The elastic constant C33 and maximum zone-centre phonon frequency without LO shift of crystals of three elements

What follows is a table of elastic constant C33 and maximum zone-centre phonon frequency without LO shift for 14 crystals of three elements, all of it calculated with PET-OMat-S in UPET.

\begin{tabular}{lrr}
\hline
crystal & C33 (GPa) & max. phonon at Γ, no LO shift (cm⁻¹) \\
\hline
Hf2VO6 (P-3m1) & 327.37 & 599 \\
Ta2W3N5 (P-6m2) & 593.37 & 579 \\
TaRuN2 (P-3m1) & 524.40 & 570 \\
TiNbN2 (P3m1) & 330.25 & 567 \\
MnPtO3 (R3c) & 163.17 & 552 \\
Ti3NbCo8 (P-4m2) & 292.37 & 361 \\
HfTiSi (P4/nmm) & 260.01 & 339 \\
GdNiSi (P4/nmm) & 121.81 & 313 \\
Fe2CoNi (R3m) & 235.42 & 295 \\
Fe2Co2Ni3 (I4mm) & 230.41 & 291 \\
AlCuPt2 (I4/mmm) & 243.33 & 270 \\
Ga2NiAu (P3m1) & 146.82 & 250 \\
Mn2PdPt (P4/mmm) & 153.44 & 231 \\
TiAg2Au (P4/mmm) & 131.47 & 190 \\
\hline
\end{tabular}

- Crystals with a higher maximum zone-centre phonon frequency without LO shift mostly turn out to have a higher elastic constant C33 as well.
- The rule does not hold for MnPtO3 compared with AlCuPt2. Its maximum zone-centre phonon frequency without LO shift is higher (552 cm⁻¹ versus 270 cm⁻¹), but its elastic constant C33 is lower (163.17 GPa versus 243.33 GPa).
- Of all the crystals in the table, Ta2W3N5 has the highest elastic constant C33, 593.37 GPa. The lowest elastic constant C33, 121.81 GPa, belongs to GdNiSi.